The table below lists the substitution energy and maximum gap near the Fermi level of 11 gallium-doped crystals. I calculated all values with PBEsol in Quantum ESPRESSO 7.5.

\begin{tabular}{lrrrr}
\hline
crystal & crystal structure & defect & substitution energy (eV) & max. gap near the Fermi level (eV) \\
\hline
Mg2ZnO3 & P-3m1 & Ga-doped, cell of 24 atoms & 1.4 & 2.586 \\
ScInO3 & R3c & Ga-doped, cell of 40 atoms & -0.4 & 2.913 \\
MgZnO2 & P3m1 & Ga-doped, cell of 36 atoms & 0.0 & 1.653 \\
GeSn3O8 & Pmmm & Ga-doped, cell of 24 atoms & 1.4 & 1.001 \\
Al2AsP & R3m & Ga-doped, cell of 28 atoms & 0.4 & 1.268 \\
CdSnO3 & Pnma & Ga-doped, cell of 40 atoms & -0.4 & 0.684 \\
InAlN2 & P3m1 & Ga-doped, cell of 36 atoms & -1.6 & 0.620 \\
Mg2Zn3O5 & Cm & Ga-doped, cell of 30 atoms & -0.1 & 1.482 \\
C & diamond & Ga-doped, +0.5\% biaxial strain in the (111) plane, cell of 32 atoms & 7.8 & 3.120 \\
ZnAl2O4 & spinel & Ga-doped, cell of 28 atoms & 1.7 & 3.405 \\
Mg2SiGeO6 & R3 & Ga-doped, cell of 40 atoms & 4.7 & 3.559 \\
\hline
\end{tabular}

As a rule, where the substitution energy is higher, the maximum gap near the Fermi level is larger too. There are exceptions, such as Ga-doped GeSn3O8 and Ga-doped ScInO3: Ga-doped GeSn3O8 has the higher substitution energy (1.4 eV against −0.4 eV), yet its maximum gap near the Fermi level is smaller (1.001 eV against 2.913 eV). Of all entries, Ga-doped C has the highest substitution energy, at 7.8 eV, and Ga-doped InAlN2 the lowest, at −1.6 eV.